Computed ionisation energy, band gap and electron affinity across single layers

We report here the ionisation energy, band gap and electron affinity of 11 single layers. Each value comes from an r2SCAN calculation run in VASP.

| crystal | ionisation energy (eV) | band gap (eV) | electron affinity (eV) |
|---|---|---|---|
| CdBi2Te4 | 5.5 | 1.082 | 4.38 |
| Bi | 4.4 | 0.867 | 3.49 |
| BiCl3 | 8.0 | 3.807 | 4.22 |
| ZrHf3Se6S2 | 6.1 | 0.985 | 5.08 |
| Zr2HfSe6 | 6.0 | 0.933 | 5.06 |
| ScCl3 | 8.6 | 4.387 | 4.18 |
| Al6Se5S | 6.1 | 2.289 | 3.79 |
| Hf3TeSeS4 | 6.1 | 1.169 | 4.91 |
| W2MoS6 | 6.0 | 1.740 | 4.22 |
| Bi2Sb4Se9 | 5.7 | 0.765 | 4.96 |
| B3P2N | 4.5 | 1.179 | 3.34 |

The ionisation energy and the band gap tend to rise together: a higher ionisation energy usually comes with a larger band gap. Not every pair follows the rule. For Zr2HfSe6 the ionisation energy is 6.0 eV and for B3P2N it is 4.5 eV, yet the band gap of Zr2HfSe6 (0.933 eV) is smaller than that of B3P2N (1.179 eV). The largest band gap in the table belongs to ScCl3, at 4.387 eV, and the smallest to Bi2Sb4Se9, at 0.765 eV.